We have now calculated the net spin moment per atom and mean nearest-neighbour distance for 9 films that contain selenium, using PBE in Quantum ESPRESSO 7.5, and the results are collected in the table.

```
crystal            crystal structure                     film  net moment per atom (μB)  mean nearest-neighbour distance (Å)
SrCo2SeC(100)                   I4mm                    5.4 Å                      0.02                               2.1363
Fe2TeSe(11-20)                 P-6m2                    8.0 Å                      1.75                               2.5231
Cr3Se4(110)                     C2/m                    3.5 Å                      1.43                               2.4422
CdNiSe2(11-20)                   R3m                    6.1 Å                      0.16                               2.3827
Ti3Se2O4(001)                      –   9 Å, Se at the surface                      0.09                               1.9727
NaCrSeS(11-20)                   R3m                    7.4 Å                      0.75                               2.4729
TiCrSe2(10-10)                 P-3m1                   12.7 Å                      0.99                               2.5633
CoAuSe4(010)                  P2_1/c                   12.0 Å                      0.09                               2.4413
Ti3Nb3Se2O10(100)                  –  10 Å, Se at the surface                      0.10                               2.0421
```

At the top end of the net spin moment per atom column is Fe2TeSe(11-20) (1.75 μB), and at the bottom end is SrCo2SeC(100) (0.02 μB). As a rough rule here, the larger the net spin moment per atom, the larger the mean nearest-neighbour distance. A case that breaks the pattern is Ti3Se2O4(001) next to SrCo2SeC(100). Its net spin moment per atom is larger, 0.09 μB compared with 0.02 μB, and still its mean nearest-neighbour distance is smaller, 1.9727 Å compared with 2.1363 Å. The 3 crystals that contain chromium have a mean net spin moment per atom of 1.06 μB, compared with 0.37 μB for the rest.